We calculated the mean nearest-neighbour distance and density of 10 crystals of space group Pm that contain oxygen with PET-MAD-S 1.6, using UPET, and collect the results here. Only the mean atomic mass is not a calculated result. It is obtained from the chemical formula.

\begin{tabular}{lrrr}
\hline
crystal & mean nearest-neighbour distance (Å) & density (g/cm³) & mean atomic mass (u) \\
\hline
NbVSb2O10 & 1.8453 & 4.4 & 39.1 \\
Mg2ZnCdO4 & 1.9912 & 4.7 & 36.3 \\
TaNbVSbO10 & 1.8284 & 4.7 & 43.3 \\
TaNb2VO10 & 1.8157 & 5.1 & 41.3 \\
BaSrTi2O6 & 2.0581 & 5.6 & 41.7 \\
TiWO5 & 1.8385 & 6.2 & 44.5 \\
TaNbBi2O10 & 1.9474 & 6.7 & 60.8 \\
Ta3VO10 & 1.8676 & 6.7 & 53.8 \\
ZrHfNb2O8 & 2.0577 & 7.2 & 48.6 \\
HfW2SnO10 & 1.8856 & 7.6 & 58.9 \\
\hline
\end{tabular}

On the whole, a higher mean atomic mass goes with a higher density, but not in every case. The trend does not hold for TaNbVSbO10 and TaNb2VO10. With 43.3 u against 41.3 u, TaNbVSbO10 has the higher mean atomic mass, and still its density, at 4.7 g/cm³, is lower than that of TaNb2VO10, at 5.1 g/cm³. The atoms of TaNbVSbO10 are heavier, yet it is the less dense of the two. The reason is that they take up more room: 15.28 Å³ per atom against 13.48 Å³ for TaNb2VO10. In this table, HfW2SnO10 has the highest density, at 7.6 g/cm³, and NbVSb2O10 the lowest, at 4.4 g/cm³.